Sulfur-doped crystals that contain chlorine: maximum gap near the Fermi level, distance to the site's neighbours and maximum atomic spin moment

Values: maximum gap near the Fermi level, distance to the site's neighbours and maximum atomic spin moment of 7 sulfur-doped crystals that contain chlorine, obtained from r2SCAN calculations run in VASP.

| crystal | crystal structure | defect | max. gap near the Fermi level (eV) | mean distance to neighbours (Å) | max. spin moment of an atom (μB) |
|---|---|---|---|---|---|
| YBi2ClO4 | P4/mmm | S-doped, cell of 32 atoms | 1.3 | 3.572 | 0.360 |
| Na3ClO | Pm-3m | S-doped, cell of 40 atoms | 2.8 | 3.053 | 0.121 |
| K2BrCl | R-3m | S-doped, cell of 28 atoms | 3.2 | 3.246 | 0.517 |
| CsCl | rock salt | S-doped, cell of 32 atoms | 4.0 | 3.543 | 0.523 |
| KCl | CsCl type | S-doped, cell of 32 atoms | 4.6 | 3.295 | 0.495 |
| NaCl | rock salt | S-doped, cell of 32 atoms | 4.7 | 2.837 | 0.502 |
| Li3BrCl2 | Immm | S-doped, cell of 30 atoms | 4.8 | 2.613 | 0.480 |

Of all entries, S-doped Li3BrCl2 has the largest maximum gap near the Fermi level, at 4.8 eV, while S-doped YBi2ClO4 has the smallest, at 1.3 eV. Where the maximum gap near the Fermi level is larger, the distance to the site's neighbours tends to be smaller. Compare S-doped CsCl and S-doped Na3ClO: the maximum gap near the Fermi level is 4.0 eV against 2.8 eV, so larger for S-doped CsCl, but the distance to the site's neighbours of S-doped CsCl, 3.543 Å, is larger than the 3.053 Å of S-doped Na3ClO.